Calculated effective hole mass and mean nearest-neighbour distance of crystals that contain lead

Each row of the table is one of 17 crystals that contain lead. The effective hole mass and mean nearest-neighbour distance are given for each. The calculations used PBEsol and were run in SIESTA 5.4.2.

\begin{tabular}{lrr}
\hline
crystal & hole mass (mₑ) & mean nearest-neighbour distance (Å) \\
\hline
RbPbBr3 (cubic perovskite) & 0.133 & 3.184 \\
KPbBr3 (cubic perovskite) & 0.131 & 3.181 \\
Cs4SnPb3Br12 (Im-3m) & 0.106 & 3.159 \\
PbTe (P6\_3/mmc) & 0.196 & 3.153 \\
Pb5Te4S (I4/mmm) & 0.113 & 3.116 \\
CdPb2SeS2 (P-3m1) & 0.427 & 2.875 \\
Rb2CdPbCl6 (P4/mmm) & 0.221 & 2.821 \\
CdPbSeS (R3m) & 0.456 & 2.821 \\
ZrSnPb2Se6 (Cm) & 1.043 & 2.620 \\
ZnPbS2 (Cm) & 0.364 & 2.420 \\
BaZr2PbO6 (Pmm2) & 0.695 & 2.190 \\
ZrTiPb2O6 (P4/mmm) & 0.432 & 2.152 \\
TiSnPb2O6 (P4/mmm) & 0.463 & 2.145 \\
PbZrO3 (Amm2) & 0.558 & 2.118 \\
BaTi2PbO6 (Pmm2) & 1.361 & 2.062 \\
ZrGa2PbO6 (R32) & 1.469 & 2.029 \\
MoSnPbO6 (P312) & 0.624 & 2.020 \\
\hline
\end{tabular}

The mean nearest-neighbour distance and the effective hole mass tend to move in opposite directions in this table. A crystal with a larger mean nearest-neighbour distance will most often have a smaller effective hole mass. A few may break the pattern. Not every pair follows the trend. For ZrSnPb2Se6 the mean nearest-neighbour distance is 2.620 Å and the effective hole mass is 1.043 mₑ. For TiSnPb2O6 they are 2.145 Å and 0.463 mₑ. So ZrSnPb2Se6 has the larger mean nearest-neighbour distance, but its effective hole mass is larger. Look also at CdPbSeS and ZnPbS2. Here CdPbSeS has the larger mean nearest-neighbour distance of the two, with 2.821 Å against 2.420 Å. Still, its effective hole mass of 0.456 mₑ is larger than the 0.364 mₑ found for ZnPbS2. ZrGa2PbO6 and MoSnPbO6 have nearly equal mean nearest-neighbour distance, 2.029 Å and 2.020 Å. Yet for ZrGa2PbO6 the effective hole mass is 1.469 mₑ, and for MoSnPbO6 it is 0.624 mₑ.